### Crystals of space group Pmma: minimum direct gaps

The minimum direct gaps given here for 11 crystals of space group Pmma are calculated values (HSE06@PBE, GPAW). Prior to these calculations, the crystal structures were relaxed with r2SCAN. The mean atomic mass in the table is determined by the composition alone and is not an output of the calculations.

\begin{tabular}{lrr}
\hline
crystal & minimum direct gap (eV) & mean atomic mass (u) \\
\hline
SnSiO4 & 4.24 & 35.1 \\
Si5Ge & 1.27 & 35.5 \\
Si3Ge & 1.22 & 39.2 \\
NaLaZr2O6 & 5.58 & 44.0 \\
YZrNO2 & 2.38 & 45.2 \\
ZnCdSnO4 & 2.11 & 51.5 \\
LaZrNO2 & 2.53 & 55.2 \\
LuZrNO2 & 2.19 & 62.4 \\
YHfNO2 & 2.36 & 62.7 \\
LaHfNO2 & 2.50 & 72.7 \\
LuHfNO2 & 2.34 & 79.9 \\
\hline
\end{tabular}

Of the crystals in the table, NaLaZr2O6 has the largest minimum direct gap (5.58 eV) and Si3Ge the smallest minimum direct gap (1.22 eV). No clear relation between the mean atomic mass and the minimum direct gap is apparent in this table. The 3 crystals that contain lanthanum have a mean minimum direct gap of 3.54 eV, compared with 2.26 eV for the others.